Computed minimum direct gap, shear modulus and elastic constant C44 of crystals that contain selenium

Using Quantum ESPRESSO with PBE, the minimum direct gap, shear modulus and elastic constant C44 were calculated for 12 crystals that contain selenium, and the table below presents them side by side. A calculation of this sort does not establish that a crystal can be made, and some of the crystals considered here exist only on paper.

| crystal | structure | minimum direct gap (eV) | shear modulus (GPa) | C44 (GPa) |
|---|---|---|---|---|
| BeSe | zinc blende | 4.2 | 53 | 66 |
| CaSe | rock salt | 3.0 | 32 | 27 |
| SrSe | rock salt | 2.8 | 27 | 21 |
| Sr3Se2S | P-6m2 | 2.7 | 26 | 25 |
| MgSe | wurtzite | 2.5 | 16 | 15 |
| Ba3Se2S | P-6m2 | 2.3 | 19 | 20 |
| Mg3Te2Se | P3m1 | 1.8 | 13 | 11 |
| Mg4ZnSe5 | I4/m | 1.3 | 40 | 42 |
| ZnBeTeSe | P3m1 | 1.3 | 33 | 27 |
| ZnCd3SeS3 | P3m1 | 1.0 | 19 | 16 |
| Zn4TeSe3 | P-43m | 0.9 | 25 | 34 |
| ZnCd2TeSe2 | P3m1 | 0.5 | 17 | 15 |

Crystals with a higher elastic constant C44 tend to have a higher shear modulus as well, although this is a tendency rather than a strict rule. Compare Zn4TeSe3 with SrSe: Zn4TeSe3 has the higher elastic constant C44, 34 GPa against 21 GPa, while its shear modulus of 25 GPa is lower than the 27 GPa of SrSe.